For 10 crystals that contain mercury the maximum zone-centre phonon frequency without LO shift, mean nearest-neighbour distance, bulk modulus and formation energy were computed with PBE+D3(BJ), using VASP, and the results are listed below.

| crystal | structure | max. phonon at Γ, no LO shift (cm⁻¹) | mean nearest-neighbour distance (Å) | bulk modulus (GPa) | formation energy (eV/atom) |
|---|---|---|---|---|---|
| ZnHgS2 | P3m1 | 325.1 | 2.39 | 63.36 | -0.488 |
| HgPBr | Cm | 332.0 | 2.39 | 28.35 | -0.066 |
| MgHgS2 | P3m1 | 334.7 | 2.47 | 57.86 | -0.835 |
| CdHgPCl | R3m | 288.3 | 2.55 | 29.99 | -0.253 |
| CdHgSeS | P3m1 | 254.9 | 2.58 | 52.54 | -0.371 |
| HgSnSe2 | Cm | 207.1 | 2.66 | 29.85 | -0.252 |
| CdHgCl4 | C2/m | 217.8 | 2.67 | 20.96 | -0.922 |
| HgPbSe2 | R3m | 169.4 | 2.72 | 24.47 | -0.151 |
| ZnHgI4 | P-4m2 | 194.7 | 2.74 | 14.75 | -0.694 |
| CdHgI4 | C2/m | 122.8 | 3.01 | 17.68 | -0.689 |

In most cases, a crystal whose mean nearest-neighbour distance is larger has a bulk modulus that is lower. The trend does not hold everywhere. CdHgSeS has a larger mean nearest-neighbour distance than HgPBr (2.58 Å vs. 2.39 Å), and still its bulk modulus (52.54 GPa) is higher than that of HgPBr (28.35 GPa). Splitting the table helps here: the 3 crystals that contain sulfur average 57.92 GPa in bulk modulus, the others 23.72 GPa. Of all the entries, ZnHgS2 comes out with the highest bulk modulus (63.36 GPa) and ZnHgI4 with the lowest (14.75 GPa).